# The formation energy, density and volume per atom of crystals of space group P-6, as calculated

Here are 9 crystals of space group P-6 with their formation energy, density and volume per atom, calculated with PBEsol using Quantum ESPRESSO. The average atomic mass column needs no calculation beyond the formula itself.

```
crystal      formation energy (eV/atom)  mean atomic mass (u)  density (g/cm³)  volume per atom (Å³)
BaSr2Cl6                          -2.59                  58.4            3.780                 25.64
Si3Pb3P8                           0.32                  68.1            4.433                 25.51
Al3As8P3                           0.14                  55.2            3.690                 24.85
Si3Ge3P8                           0.17                  39.3            2.950                 22.11
Ca6Ag6As5P                        -0.81                  71.8            5.855                 20.38
Ti6AlBSb                          -0.49                  49.6            5.242                 15.72
Pd6Si2Ge                          -0.71                  85.3            9.976                 14.19
Ta5VN6                            -1.33                  86.6           13.229                 10.88
Ta2Nb2VMoN6                       -1.14                  64.9           10.023                 10.75
```

Where the volume per atom is larger, the density tends to be lower. Compare BaSr2Cl6 with Si3Ge3P8. The volume per atom of BaSr2Cl6 is larger (25.64 Å³ against 22.11 Å³), and still its density of 3.780 g/cm³ is higher than that of Si3Ge3P8, which is 2.950 g/cm³.

The higher density of BaSr2Cl6 comes entirely from mass. Its atoms average 58.4 u, while those of Si3Ge3P8 average 39.3 u, and this difference outweighs the larger volume per atom of BaSr2Cl6. On average, the volume per atom is 23.21 Å³ for the 4 crystals that contain phosphorus and 15.44 Å³ for the others. Of all the crystals here, BaSr2Cl6 has the largest volume per atom (25.64 Å³) and Ta2Nb2VMoN6 the smallest (10.75 Å³).